## Tabulated band gap and density for crystals that contain oxygen

For 10 crystals that contain oxygen, the band gap and density were calculated with optB88-vdW in SIESTA, and the results are collected in the following table. It should be kept in mind that these calculations say nothing about whether all of the crystals can be made. Some of them exist only on paper.

| crystal | structure | band gap (eV) | density (g/cm³) |
|---|---|---|---|
| SnPb3O | Pm-3m | 0.000 | 9.3 |
| GePbCO | P3m1 | 0.000 | 7.5 |
| TiTa2NbO8 | Immm | 0.000 | 7.5 |
| Ba2HfTiO6 | P4mm | 2.402 | 7.1 |
| Zn2CdO3 | P6_3mc | 0.194 | 6.0 |
| Ga2NiSnO6 | P-6m2 | 0.000 | 5.9 |
| Li2NbBiO6 | R3 | 1.061 | 5.6 |
| TiO2 | Pbcn | 2.584 | 4.2 |
| ScPO4 | I4_1/amd | 4.532 | 3.6 |
| Li2O | antifluorite | 5.120 | 1.9 |

The band gap tends to be smaller where the density is higher. An exception is provided by Ba2HfTiO6 and Ga2NiSnO6. The density is higher for Ba2HfTiO6, at 7.1 g/cm³ compared with 5.9 g/cm³, yet the band gap of Ba2HfTiO6 is larger, at 2.402 eV compared with 0.000 eV.